# Point defects in crystals that contain lead: gap between filled and empty levels and maximum atomic spin moment

For 6 point defects in crystals that contain lead, we calculated the gap between filled and empty levels and maximum atomic spin moment. The calculations used HSE06@PBE and were carried out in GPAW. The geometries used here were relaxed in advance with r2SCAN.

| crystal | crystal structure | defect | gap between filled and empty levels (eV) | max. spin moment of an atom (μB) |
|---|---|---|---|---|
| PbF2 | Pnma | F vacancy (4-fold site), cell of 23 atoms | 0.51 | 0.081 |
| PbO | – | 25% Al, sheet | 1.14 | 0.152 |
| PbSb2S3O3 | Cm | Ge-doped, cell of 27 atoms | 1.25 | 0.273 |
| Pb2SO5 | C2/m | 12.5% In | 1.65 | 0.282 |
| PbCl2 | Pnma | 12.5% Sb | 1.56 | 0.318 |
| CaMo2PbO8 | I-4 | 12.5% Cl | 1.80 | 0.720 |

In most cases, the crystals with the larger maximum atomic spin moment also show the larger gap between filled and empty levels. Compare PbCl2 with 12.5% Sb with Pb2SO5 with 12.5% In. The maximum atomic spin moment is 0.318 μB for PbCl2 with 12.5% Sb and 0.282 μB for Pb2SO5 with 12.5% In. The gap between filled and empty levels is 1.56 eV for PbCl2 with 12.5% Sb and 1.65 eV for Pb2SO5 with 12.5% In. So PbCl2 with 12.5% Sb has the larger maximum atomic spin moment but the smaller gap between filled and empty levels.